**Table of mean nearest-neighbour distance, density, estimated Vickers hardness and formation energy for crystals that contain tin**

This entry collects 17 crystals that contain tin. For each one I list the mean nearest-neighbour distance, density, estimated Vickers hardness and formation energy, calculated in UPET at the PET-OMAD-S level.

| crystal | structure | mean nearest-neighbour distance (Å) | density (g/cm³) | estimated Vickers hardness (GPa) | formation energy (eV/atom) |
|---|---|---|---|---|---|
| Si2SnC | Pmm2 | 2.11 | 4.463 | 4.32 | 0.445 |
| SiSnC2 | P3m1 | 1.98 | 5.421 | 16.35 | 0.408 |
| Si4Ge4SnC | Imm2 | 2.30 | 4.456 | 6.84 | 0.216 |
| Si2GeSn | Fmm2 | 2.44 | 4.069 | 4.22 | 0.170 |
| SiSn | wurtzite | 2.59 | 4.534 | 4.42 | 0.141 |
| Si5Sn3 | Pmm2 | 2.47 | 4.146 | 4.37 | 0.131 |
| Si5Sn3 | C2/c | 2.44 | 4.137 | 4.79 | 0.103 |
| Si2SnC3 | Cmc2_1 | 1.93 | 4.896 | 20.35 | 0.099 |
| Si8GeSn | R3m | 2.38 | 3.212 | 6.22 | 0.063 |
| Ge3Sn3N8 | C2 | 1.89 | 6.271 | 7.56 | 0.053 |
| Si9Sn | Imm2 | 2.37 | 2.909 | 6.50 | 0.046 |
| Si9Ge2Sn | Cm | 2.37 | 3.335 | 6.51 | 0.044 |
| GeSn3 | P2/m | 2.67 | 5.622 | 2.87 | 0.043 |
| Si9Sn | I-4 | 2.37 | 2.913 | 6.66 | 0.040 |
| Ge3Sn3N8 | P-6 | 1.90 | 5.774 | 7.67 | 0.038 |
| Si2Ge3Sn | Cmc2_1 | 2.43 | 4.665 | 5.56 | 0.031 |
| SiGe3Sn2N8 | Cm | 1.95 | 6.573 | 21.26 | −0.174 |

Of all rows, SiGe3Sn2N8 shows the highest estimated Vickers hardness, at 21.26 GPa. The lowest estimated Vickers hardness belongs to GeSn3, at 2.87 GPa. The mean nearest-neighbour distance and the estimated Vickers hardness tend to move in opposite directions in this table, although a few rows break the pattern. One exception is Si8GeSn: its mean nearest-neighbour distance is larger than that of Si2SnC (2.38 Å against 2.11 Å), yet its estimated Vickers hardness is higher (6.22 GPa against 4.32 GPa). Si2SnC3 and Ge3Sn3N8 (P-6) have nearly the same mean nearest-neighbour distance (1.93 Å and 1.90 Å), but clearly different estimated Vickers hardnesses (20.35 GPa and 7.67 GPa). Mean estimated Vickers hardness: 11.96 GPa over the 4 crystals that contain carbon, 6.82 GPa over all others.